Band gaps of crystals of space group F-43m

Ran 17 crystals of space group F-43m in VASP 6.6.1 with G0W0@PBE. The table lists the resulting band gaps. Note on geometry. Relaxed earlier with PBEsol, a different method. Mean atomic mass is not a calculated result. It follows from the formula.

| crystal | band gap (eV) | mean atomic mass (u) |
|---|---|---|
| TiSiO4 | 7.100 | 23.32 |
| TiGeO4 | 6.978 | 30.75 |
| ZrSiO4 | 7.001 | 30.55 |
| BaMgHfTiO6 | 2.283 | 48.40 |
| BaCaFeH6 | 2.199 | 26.59 |
| Li2CuSb | 0.713 | 49.80 |
| TiSnO4 | 6.157 | 38.43 |
| CsCaHfNbO6 | 3.803 | 54.04 |
| SnSiO4 | 6.087 | 35.13 |
| BeWO4 | 7.151 | 42.81 |
| BaSrHfTiO6 | 4.039 | 54.73 |
| SrCaOsH6 | 4.062 | 36.00 |
| HfSiO4 | 7.077 | 45.10 |
| CsRbSnCl6 | 5.083 | 61.09 |
| ZrTiO4 | 6.233 | 33.85 |
| SrMgFeH6 | 2.450 | 19.31 |
| BaNaSrClO6 | 3.286 | 37.94 |

Sorting by mean atomic mass says little about band gap here.